### Maximum shift of a host atom and outward shift of the neighbours for a set of point defects in crystals that contain copper

Listed below are 12 point defects in crystals that contain copper. For each, the maximum shift of a host atom and outward shift of the neighbours were obtained by calculation with r2SCAN in the unnamed plane-wave code.

```json
[
  {"crystal": "CuPd7", "crystal structure": "Fm-3m", "defect": "Cu vacancy, cell of 31 atoms", "max. shift of a host atom (Å)": 0.013, "mean outward shift of neighbours (Å)": -0.013},
  {"crystal": "NbCuPd6", "crystal structure": "P4/mmm", "defect": "Cu-on-Nb antisite, cell of 32 atoms", "max. shift of a host atom (Å)": 0.013, "mean outward shift of neighbours (Å)": 0.002},
  {"crystal": "LuCu5", "crystal structure": "F-43m", "defect": "Cu vacancy (16-fold site), cell of 23 atoms", "max. shift of a host atom (Å)": 0.032, "mean outward shift of neighbours (Å)": 0.024},
  {"crystal": "BaCuAs", "crystal structure": "P6_3/mmc", "defect": "Ba vacancy, cell of 23 atoms", "max. shift of a host atom (Å)": 0.068, "mean outward shift of neighbours (Å)": -0.024},
  {"crystal": "Ca3Zn2Cu2P4", "crystal structure": "P-3m1", "defect": "Zn-on-P antisite (4-fold site), cell of 44 atoms", "max. shift of a host atom (Å)": 0.121, "mean outward shift of neighbours (Å)": -0.007},
  {"crystal": "Al6Cu5Ir", "crystal structure": "Pmmm", "defect": "Cu vacancy (next to 8 Al and 6 Cu), cell of 23 atoms", "max. shift of a host atom (Å)": 0.126, "mean outward shift of neighbours (Å)": -0.035},
  {"crystal": "Ca2CuBr2O2", "crystal structure": "–", "defect": "Br vacancy, sheet, cell of 27 atoms", "max. shift of a host atom (Å)": 0.147, "mean outward shift of neighbours (Å)": 0.081},
  {"crystal": "LaGa3Cu", "crystal structure": "I4mm", "defect": "Ga vacancy (5-fold site), cell of 24 atoms", "max. shift of a host atom (Å)": 0.157, "mean outward shift of neighbours (Å)": -0.109},
  {"crystal": "CuPd2Sn", "crystal structure": "P4/mmm", "defect": "Sn-on-Cu antisite, cell of 32 atoms", "max. shift of a host atom (Å)": 0.176, "mean outward shift of neighbours (Å)": 0.055},
  {"crystal": "Al4CoCu2Ir", "crystal structure": "Cmm2", "defect": "Al-on-Co antisite, cell of 32 atoms", "max. shift of a host atom (Å)": 0.228, "mean outward shift of neighbours (Å)": 0.052},
  {"crystal": "InCu3O2", "crystal structure": "R-3m", "defect": "Cu vacancy, cell of 23 atoms", "max. shift of a host atom (Å)": 0.312, "mean outward shift of neighbours (Å)": 0.092},
  {"crystal": "Cu2O", "crystal structure": "Pn-3m", "defect": "O vacancy, cell of 23 atoms", "max. shift of a host atom (Å)": 0.328, "mean outward shift of neighbours (Å)": -0.328}
]
```

Of all crystals listed, the Cu vacancy in InCu3O2 has the largest outward shift of the neighbours (0.092 Å) and the O vacancy in Cu2O the smallest (−0.328 Å). A relation between the maximum shift of a host atom and the outward shift of the neighbours is not apparent from these data.